Below are the Debye temperature, Poisson's ratio and bulk modulus of 7 crystals of space group C2. None of these numbers comes from experiment. They were all calculated in UPET at the PET-OMat-S level.

```
crystal      elastic Debye temperature (K)  Poisson's ratio  bulk modulus (GPa)
Al3Mo3Si2Ge                         542.64            0.246               165.6
Al3GaRu2                            485.23            0.272               160.8
Al3Cu2Ag                            302.02            0.368               100.3
Zn2Ge2As3P                          334.73            0.233                61.8
Zn2Sn2As3P                          277.03            0.263                54.8
Zn2Pb2As3P                          220.67            0.285                48.9
Al3InAg4Te8                         178.65            0.331                40.3
```

In this set, Al3Mo3Si2Ge has the highest Debye temperature: 542.64 K. Al3InAg4Te8 lies at the other end, with 178.65 K. There is a trend here. As the bulk modulus goes up, the Debye temperature tends to go up too. Expect some exceptions. Not every pair follows the trend. For Al3Cu2Ag the bulk modulus is 100.3 GPa and the Debye temperature is 302.02 K. For Zn2Ge2As3P they are 61.8 GPa and 334.73 K. So Al3Cu2Ag has the higher bulk modulus, but its Debye temperature is lower.